For 8 films that contain oxygen, ionisation energy, band gap and electron affinity were calculated with HSE06@PBE using GPAW 26.7.0. The results are given below. Relaxation of the structures had been done separately with PBE.

| crystal | crystal structure | film | ionisation energy (eV) | band gap (eV) | electron affinity (eV) |
|---|---|---|---|---|---|
| Rb2O(10-11) | R-3m | 18.2 Å | 2.90 | 1.55 | 1.344 |
| LiNbO3(10-11) | R-3 | 13.0 Å | 8.59 | 5.57 | 3.023 |
| AlAuO2(11-20) | P6_3/mmc | 7.3 Å | 5.27 | 1.62 | 3.653 |
| MgBeO2(11-20) | P3m1 | 4.5 Å | 6.84 | 4.90 | 1.933 |
| HfSiO4(110) | F-43m | 8.7 Å | 7.17 | 2.46 | 4.706 |
| Li2PdO2(010) | Immm | 3.8 Å | 5.16 | 3.18 | 1.986 |
| MgBe3O4(11-20) | P3m1 | 7.2 Å | 7.35 | 5.55 | 1.799 |
| MgZnO2(11-20) | R3m | 6.5 Å | 7.06 | 3.70 | 3.364 |

The data show a tendency for ionisation energy to increase with band gap: entries with a larger band gap mostly have a higher ionisation energy. Compared with HfSiO4(110), MgBeO2(11-20) has a larger band gap (4.90 eV against 2.46 eV) but a lower ionisation energy (6.84 eV against 7.17 eV), contrary to the tendency. The highest ionisation energy in the table belongs to LiNbO3(10-11) (8.59 eV), the lowest to Rb2O(10-11) (2.90 eV).